For this table we took 14 crystals of three elements and ran SevenNet-0 calculations in SevenNet to get their transverse speed of sound, density, formation energy and mean nearest-neighbour distance.

| crystal | structure | transverse speed of sound (km/s) | density (g/cm³) | formation energy (eV/atom) | mean nearest-neighbour distance (Å) |
|---|---|---|---|---|---|
| ErZrHf2 | Pmm2 | 0.928 | 10.5 | 0.085 | 3.184 |
| Zr2TeC | P6_3/mmc | 3.025 | 7.2 | −0.931 | 2.532 |
| LaScO3 | P2/m | 2.636 | 5.4 | −3.402 | 2.194 |
| Cd4HgO5 | I4/m | 2.063 | 8.7 | −0.871 | 2.360 |
| Mg3CdO4 | Cm | 3.066 | 3.9 | −2.226 | 2.018 |
| Cs2ClF | R-3m | 1.357 | 3.7 | −2.301 | 3.221 |
| MgCdO2 | P-4m2 | 2.497 | 4.8 | −1.822 | 2.067 |
| HfGeO4 | Cmmm | 3.693 | 7.8 | −2.564 | 1.951 |
| YAlO3 | Imma | 4.075 | 5.2 | −3.324 | 1.978 |
| Ta3WMo2 | Amm2 | 1.526 | 14.9 | −0.199 | 2.736 |
| WMo7N8 | Cm | 3.763 | 9.8 | −0.457 | 2.142 |
| TaPt6Mo | P-6m2 | 1.552 | 19.0 | −0.539 | 2.780 |
| LaScO3 | cubic perovskite | 3.879 | 5.7 | −3.379 | 2.207 |
| Nb8C7N | P-3m1 | 3.439 | 7.7 | −0.511 | 2.232 |

When we lined up mean nearest-neighbour distance against transverse speed of sound, the crystals with a larger mean nearest-neighbour distance mostly had a lower transverse speed of sound, though not in every case. An exception we marked was LaScO3 (cubic perovskite). Its mean nearest-neighbour distance of 2.207 Å was larger than the 2.018 Å of Mg3CdO4, but its transverse speed of sound of 3.879 km/s came out higher than the 3.066 km/s of Mg3CdO4. We saw the same thing again with Nb8C7N and MgCdO2. Of the two, Nb8C7N had the larger mean nearest-neighbour distance (2.232 Å versus 2.067 Å), and still it had the higher transverse speed of sound, 3.439 km/s versus 2.497 km/s.